**Worked example on films that contain gallium: density of states near the Fermi level and work function**

We calculated the density of states near the Fermi level and work function for 13 films that contain gallium with PBEsol in Quantum ESPRESSO 7.5. The results are given in the table.

| crystal | crystal structure | film | DOS within 0.2 eV of the Fermi level (states/eV per atom) | work function (eV) |
|---|---|---|---|---|
| V4GaS8(001) | F-43m | 9.5 Å | 0.614 | 5.14 |
| Ga5W2(100) | – | 14 Å, Ga at the surface | 0.539 | 4.68 |
| Ga2Fe3B10(010) | – | 8 Å, Ga at the surface | 0.254 | 4.63 |
| TiMnGa2(110) | Pmmm | 6.6 Å | 0.776 | 4.49 |
| VGaGe2(11-20) | P3m1 | 4.1 Å | 0.562 | 4.46 |
| GaFe2N(100) | P2_1 | 12.2 Å | 0.722 | 4.36 |
| GaInAu2Ge(0001) | – | 13 Å, Ge at the surface | 0.447 | 4.34 |
| GaBSbN(11-20) | P3m1 | 8.6 Å | 0.093 | 4.34 |
| Li3ZnGa2(010) | – | 9 Å, Zn at the surface | 0.427 | 4.24 |
| ScTaGa2As2(110) | F222 | 6.6 Å | 0.373 | 4.23 |
| HfGa2(001) | I4_1/amd | 6.3 Å | 0.410 | 4.12 |
| Zr2GaSb(010) | Amm2 | 3.9 Å | 1.300 | 4.11 |
| AlGa2Fe4(001) | – | 10 Å, Ga at the surface | 0.673 | 4.07 |

Of all entries, V4GaS8(001) had the largest work function (5.14 eV) and AlGa2Fe4(001) the smallest work function (4.07 eV). We found no clear connection between density of states near the Fermi level and work function among these crystals.